The table lists 6 films that contain gallium with their band gap and ionisation energy, calculated with PBEsol in GPAW. Prior to these calculations, all structures had been relaxed with HSE06.

<table>
<tr><th>crystal</th><th>crystal structure</th><th>film</th><th>band gap (eV)</th><th>ionisation energy (eV)</th></tr>
<tr><td>ScGaN2(10-10)</td><td>R-3m</td><td>5.4 Å</td><td>0.99</td><td>3.7</td></tr>
<tr><td>GaCdSbSe(11-20)</td><td>R3m</td><td>19.4 Å</td><td>0.66</td><td>4.9</td></tr>
<tr><td>Ga2In2Te5S(010)</td><td>Cm</td><td>8.3 Å</td><td>1.30</td><td>5.1</td></tr>
<tr><td>Al4GaAsP4(010)</td><td>Cm</td><td>7.8 Å</td><td>1.29</td><td>5.5</td></tr>
<tr><td>TaGaO4(010)</td><td>P2/c</td><td>16.7 Å</td><td>3.10</td><td>7.5</td></tr>
<tr><td>GaHO2(010)</td><td>Pnma</td><td>4.5 Å</td><td>2.87</td><td>8.3</td></tr>
</table>

Where the ionisation energy is higher, the band gap is mostly larger too. Against the tendency, the band gap of GaCdSbSe(11-20) is smaller than that of ScGaN2(10-10) (0.66 eV against 0.99 eV), although GaCdSbSe(11-20) has the higher ionisation energy (4.9 eV against 3.7 eV). TaGaO4(010) has the largest band gap (3.10 eV) and GaCdSbSe(11-20) the smallest band gap (0.66 eV).